The table lists the lattice parameter c and Fermi velocity of 9 crystals of space group R3m that contain phosphorus, calculated with PBE in Quantum ESPRESSO.

| crystal | c (Å) | mean Fermi velocity (×10⁵ m/s) |
|---|---|---|
| SnPbBiP | 20.2905 | 7.0 |
| MgRhP2 | 19.2461 | 4.8 |
| MgRuP2 | 19.7317 | 3.4 |
| GaInSbP | 21.4142 | 3.6 |
| Sb2AsP | 16.6268 | 3.8 |
| MgIrP2 | 19.4456 | 5.0 |
| ZnPbAsP | 20.4726 | 4.7 |
| AlInSbP | 21.3329 | 8.2 |
| Ga2BiP | 20.9944 | 4.5 |

Within this table, the lattice parameter c does not follow the Fermi velocity in any clear way.